Calculated band gap and longitudinal speed of sound for crystals of space group R3m

In this exercise we look at 9 crystals of space group R3m. Their band gap and longitudinal speed of sound were calculated with r2SCAN, using the unnamed code, and are listed in the table.

| crystal | band gap (eV) | longitudinal speed of sound (km/s) |
|---|---|---|
| CdTe | 1.2 | 3.2 |
| Pb4TeSe3 | 0.8 | 2.6 |
| Hg2TeSe | 0.0 | 2.8 |
| BiSb7 | 0.0 | 3.0 |
| AlCdBiTe | 0.4 | 3.4 |
| Sn4Te3S5 | 0.0 | 3.5 |
| Si3Ge | 0.7 | 7.6 |
| HfVMoC2 | 0.0 | 6.7 |
| MgInAsSe | 1.0 | 4.3 |

No clear connection between longitudinal speed of sound and band gap appears among the crystals listed. A mean longitudinal speed of sound of 3.1 km/s is found for the 5 crystals that contain tellurium, and one of 5.4 km/s for the others.